Gathered in the table are 17 crystals that contain lead, together with their transverse speed of sound and volume per atom as calculated with SevenNet using SevenNet-l3i5.

```
crystal,transverse speed of sound (km/s),volume per atom (Å³)
SiGeSnPbO8 (Imm2),3.58,11.085
CaTi2PbO6 (Pmm2),2.54,13.638
Pb2SbAs3O12 (P312),2.73,13.769
Sr2TiPbO6 (Fm-3m),3.19,13.941
BaSn2PbO6 (P4/mmm),3.27,14.387
Ba2Ti4SnPbO12 (Amm2),2.57,14.789
Zr2HfPb3O9 (P3m1),2.45,15.078
BaPbO3 (cubic perovskite),2.76,16.547
BaPbSO5 (Cm),1.54,17.824
MnAlPb (P4/nmm),1.91,18.414
Zn3PbS4 (Pm-3m),2.34,19.577
CdAg2Pb (Pmm2),0.73,22.530
Si6SnPb (P-42m),2.54,25.082
CdPbSe2 (R-3m),1.68,26.645
CdPbP2 (P-4m2),1.92,28.437
LaAl2Pb2 (P-3m1),1.48,28.881
CaSnPb2 (P4/mmm),0.97,29.689
```

At one end of the range of volumes per atom stands CaSnPb2 with 29.689 Å³, at the other SiGeSnPbO8 with 11.085 Å³. Taken together, the entries show the volume per atom falling as the transverse speed of sound grows in most cases, so that a higher transverse speed of sound mostly goes with a smaller volume per atom. One departure from the trend concerns Si6SnPb and BaPbSO5. Although the transverse speed of sound of Si6SnPb is higher, at 2.54 km/s compared with 1.54 km/s, its volume per atom is larger, 25.082 Å³ against 17.824 Å³. A similar exception appears for BaPbO3 and CaTi2PbO6. Here BaPbO3 shows the higher transverse speed of sound (2.76 km/s versus 2.54 km/s), and yet the volume per atom of BaPbO3, 16.547 Å³, is larger than the 13.638 Å³ obtained for CaTi2PbO6. The comparison of Ba2Ti4SnPbO12 and Si6SnPb is instructive: their transverse speeds of sound, 2.57 km/s and 2.54 km/s, nearly coincide, yet their volumes per atom of 14.789 Å³ and 25.082 Å³ are clearly apart. The 9 crystals that contain oxygen have a mean volume per atom of 14.562 Å³, compared with 24.907 Å³ for the remainder.